**Table of work function, mean nearest-neighbour distance and density of states near the Fermi level for films that contain silicon**

This page collects 12 films that contain silicon together with their work function, mean nearest-neighbour distance and density of states near the Fermi level, which we calculated with LDA using SIESTA 5.4.2.

```
crystal         crystal structure                     film  work function (eV)  mean nearest-neighbour distance (Å)  DOS within 0.2 eV of the Fermi level (states/eV per atom)
Zr9Si4As2(100)                  –  11 Å, As at the surface               3.464                                2.653                                                       1.06
Zr2NiSi(001)                    –   8 Å, Si at the surface               4.144                                2.517                                                       1.04
Zr3Si2(100)                     –  11 Å, Si at the surface               3.322                                2.605                                                       0.99
FeCoSi4(110)                    –   8 Å, Co at the surface               4.916                                2.275                                                       0.76
NiPtSi2(010)               Pmc2_1                   11.7 Å               4.788                                2.302                                                       0.48
NiIrSi2(100)               Pmn2_1                    5.2 Å               4.888                                2.280                                                       0.42
Cu3Au3Si2(100)                  –   7 Å, Au at the surface               5.219                                2.472                                                       0.38
NiSi(001)                       –  11 Å, Ni at the surface               4.440                                2.249                                                       0.38
NiPdSi2(100)               Pmn2_1                   11.9 Å               4.777                                2.288                                                       0.37
Ni3PtSi4(001)                   –  11 Å, Pt at the surface               4.696                                2.269                                                       0.31
Cu3Si(100)                      –   7 Å, Cu at the surface               4.769                                2.421                                                       0.25
Si3C(11-20)                  P3m1                   10.1 Å               4.699                                1.995                                                       0.17
```

Of all the crystals in the table, Zr9Si4As2(100) has the highest density of states near the Fermi level at 1.06 states/eV per atom, while Si3C(11-20) has the lowest at 0.17 states/eV per atom. Sorting the table by mean nearest-neighbour distance shows the density of states near the Fermi level mostly rising with it, so crystals with a larger mean nearest-neighbour distance usually have a higher density of states near the Fermi level. One exception to this is Cu3Si(100), which has a larger mean nearest-neighbour distance than FeCoSi4(110) (2.421 Å against 2.275 Å), yet its density of states near the Fermi level of 0.25 states/eV per atom is lower than the 0.76 states/eV per atom of FeCoSi4(110).